Calculated formation energy and volume per atom of crystals that contain aluminium

The formation energy and volume per atom shown below were not measured but calculated, with PBE+D3(BJ) in VASP, for 8 crystals that contain aluminium. The mean atomic mass is listed only for comparison, since it can be found from the formula without any calculation.

\begin{tabular}{lrrrr}
\hline
crystal & structure & mean atomic mass (u) & formation energy (eV/atom) & volume per atom (Å³) \\
\hline
YAl3B4N8 & Pmm2 & 20.3 & -0.5981 & 10.55 \\
Al2B4As3N3 & P3m1 & 30.3 & 0.1783 & 17.57 \\
Al2Au & antifluorite & 83.6 & -0.3957 & 17.91 \\
KAlNCl & R3m & 28.9 & -0.1303 & 25.63 \\
AlBP2 & P3m1 & 24.9 & -0.0112 & 14.01 \\
Al2PBrCl2 & P2/m & 39.3 & -1.0677 & 26.23 \\
AlB5P3N3 & C2 & 18.0 & -0.3353 & 14.49 \\
AlAuI4 & R-3m & 121.9 & -0.4226 & 31.00 \\
\hline
\end{tabular}

The volume per atom and the mean atomic mass generally go up together here: where the volume per atom is larger, the mean atomic mass is usually higher too. An exception can be found in KAlNCl and Al2B4As3N3. With 25.63 Å³, KAlNCl has a larger volume per atom than Al2B4As3N3 with 17.57 Å³, yet its mean atomic mass (28.9 u) is lower than the mean atomic mass of Al2B4As3N3 (30.3 u). Two crystals can be alike in one property and quite different in another. Al2B4As3N3 and Al2Au have nearly the same volume per atom, 17.57 Å³ and 17.91 Å³, but their mean atomic mass differs clearly, at 30.3 u and 83.6 u. Averaged over the 4 crystals that contain boron, the volume per atom is 14.16 Å³. For all the other crystals, the average is 25.19 Å³.